Consider the following 11 crystals of space group R-3m that contain oxygen. Their transverse speed of sound, Poisson's ratio and formation energy were calculated using MACE at the MACE-MPA-0 level, and the results are given in the table.

\begin{tabular}{lrrr}
\hline
crystal & transverse speed of sound (km/s) & Poisson's ratio & formation energy (eV/atom) \\
\hline
ScSiO & 3.7 & 0.2281 & -2.1538 \\
RbLi6BiO6 & 3.4 & 0.2530 & -1.7938 \\
Zn2Al3GaO8 & 4.3 & 0.2891 & -2.5587 \\
Zr2CO & 3.8 & 0.3034 & -1.8447 \\
AlIn3Cd2O8 & 2.8 & 0.3345 & -1.8242 \\
HfGeO4 & 3.0 & 0.3376 & -2.4032 \\
ZrGeO4 & 3.4 & 0.3487 & -2.3116 \\
ScSb5O12 & 2.4 & 0.3546 & -1.7406 \\
InCuO2 & 2.3 & 0.3660 & -1.2762 \\
LiAsO2 & 2.2 & 0.3709 & -1.3119 \\
AuSbO2 & 1.4 & 0.4033 & -0.7386 \\
\hline
\end{tabular}

- As a general tendency, where the transverse speed of sound is higher, the formation energy is lower.
- Compare Zr2CO with HfGeO4. The transverse speed of sound of Zr2CO is higher (3.8 km/s against 3.0 km/s), while its formation energy is higher (−1.8447 eV/atom against −2.4032 eV/atom).
- At one end of the range of formation energies stands AuSbO2, with −0.7386 eV/atom. At the other end is Zn2Al3GaO8, with −2.5587 eV/atom.